The table below lists the volume per atom and density of 10 crystals that contain antimony. All values were calculated with PET-OMAD-S in UPET.

| crystal | volume per atom (Å³) | density (g/cm³) |
|---|---|---|
| Al2B4Sb2As3P (Cm) | 17.7 | 4.7 |
| BSb (wurtzite) | 17.8 | 6.2 |
| Mg2AgPdSb2 (P-4m2) | 21.5 | 6.5 |
| AlSb (NiAs type) | 23.1 | 5.4 |
| Al8Sb3As4N (P3m1) | 23.3 | 4.0 |
| Al4BiSbP2 (Pmm2) | 24.9 | 4.2 |
| Al3BSb4 (Pmm2) | 25.9 | 4.6 |
| GeSnSb4Se8 (Cm) | 26.9 | 5.8 |
| Al2Ga3Sb5 (I-4m2) | 28.8 | 5.0 |
| HfZnSb2 (R3m) | 30.6 | 6.6 |

Knowing the density of a crystal in this table says little about its volume per atom. Mean atomic mass in u divided by volume per atom in Å³, times 1.6605, gives the density in g/cm³. Of the crystals in the table, HfZnSb2 has the highest density, at 6.6 g/cm³, and Al8Sb3As4N has the lowest, at 4.0 g/cm³. Of the crystals in the table, 6 contain aluminium. Their mean density is 4.7 g/cm³, while the remaining crystals average 6.3 g/cm³.